## A look at maximum atomic spin moment, degree of spin polarisation near the Fermi level and density of states near the Fermi level in crystals of space group R-3m that contain nickel

For 16 crystals of space group R-3m that contain nickel, we calculated the maximum atomic spin moment, degree of spin polarisation near the Fermi level and density of states near the Fermi level with PBE, using SIESTA, and gathered the results in the table. The mean atomic mass is not a calculated result. It follows directly from each crystal's formula.

\begin{tabular}{lrrrr}
\hline
crystal & max. spin moment of an atom (μB) & degree of spin polarisation (\%) & mean atomic mass (u) & DOS within 0.2 eV of the Fermi level (states/eV per atom) \\
\hline
FeNi4Pt2 & 2.91 & 73 & 97.25 & 1.4 \\
Co2Ni3O5 & 2.56 & 50 & 37.39 & 1.0 \\
Fe4CoNi2 & 2.77 & 73 & 57.10 & 1.1 \\
Ni4Pt & 0.74 & 79 & 85.97 & 1.7 \\
ScMnIn2Ni4 & 3.61 & 24 & 70.54 & 0.6 \\
FeNi & 2.59 & 64 & 57.27 & 0.9 \\
Co3Ni3Cu2 & 1.87 & 76 & 60.00 & 1.3 \\
Ni4Pd & 0.74 & 78 & 68.24 & 1.7 \\
FeNi3 & 2.59 & 72 & 57.98 & 1.2 \\
Mn3Ni3Ge2 & 1.99 & 4 & 60.77 & 0.9 \\
Fe2Co3Ni3 & 2.79 & 79 & 58.07 & 1.4 \\
FeNi4Au2 & 2.91 & 77 & 97.79 & 1.4 \\
Mn2Ni3O5 & 4.33 & 5 & 36.60 & 0.6 \\
Mn2InNi4Sb & 3.60 & 26 & 72.65 & 0.6 \\
NiPd & 0.81 & 80 & 82.56 & 1.6 \\
NiPt & 0.80 & 69 & 126.89 & 1.5 \\
\hline
\end{tabular}

Here density of states near the Fermi level and degree of spin polarisation near the Fermi level go hand in hand. Where the density of states near the Fermi level is higher, the degree of spin polarisation near the Fermi level is usually higher too. The trend does not hold for NiPt and Co3Ni3Cu2. With 1.5 states/eV per atom against 1.3 states/eV per atom, NiPt is the one whose density of states near the Fermi level is higher, but its degree of spin polarisation near the Fermi level is lower (69 % against 76 %). The comparison of Mn3Ni3Ge2 with Mn2InNi4Sb also goes against the trend. The density of states near the Fermi level of Mn3Ni3Ge2 is higher (0.9 states/eV per atom versus 0.6 states/eV per atom), while its degree of spin polarisation near the Fermi level (4 %) is lower than that of Mn2InNi4Sb (26 %). On average, the density of states near the Fermi level is 0.7 states/eV per atom for the 4 crystals that contain manganese and 1.4 states/eV per atom for the others.